## Young's modulus and Debye temperature of crystals that contain oxygen from calculation

For 11 crystals that contain oxygen, the table reports Young's modulus and Debye temperature. All entries come from MACE-MPA-0 calculations run in MACE 0.3.16.

```
crystal	structure	Young's modulus (GPa)	elastic Debye temperature (K)
MgWH2O5	P-1	72.3	366.65
SiGe2SnO8	P-1	321.3	721.13
CaMgAl4O8	F-43m	168.5	657.41
NaLaRu2O6	Amm2	150.3	436.06
SrMgO4	P2_1/c	97.7	441.06
ZrHf2VO8	C2/m	239.7	504.05
ZnCuRh4O8	F-43m	112.7	362.22
Ca3ZnO4	P-43m	62.6	357.36
AlAuO2	R-3m	189.2	412.50
SrCaNb2O6	Pmm2	160.4	484.67
TaTeO	Cmmm	102.4	250.29
```

Crystals with a higher Young's modulus mostly have a higher Debye temperature as well, though not without exceptions. ZnCuRh4O8 and SrMgO4 run against this tendency: ZnCuRh4O8 has the higher Young's modulus of the two (112.7 GPa against 97.7 GPa), yet its Debye temperature is lower (362.22 K against 441.06 K). AlAuO2 is another exception: its Young's modulus is higher than that of SrCaNb2O6 (189.2 GPa vs. 160.4 GPa), yet its Debye temperature is lower (412.50 K vs. 484.67 K). Among all entries, SiGe2SnO8 shows the highest Young's modulus (321.3 GPa) and Ca3ZnO4 the lowest (62.6 GPa).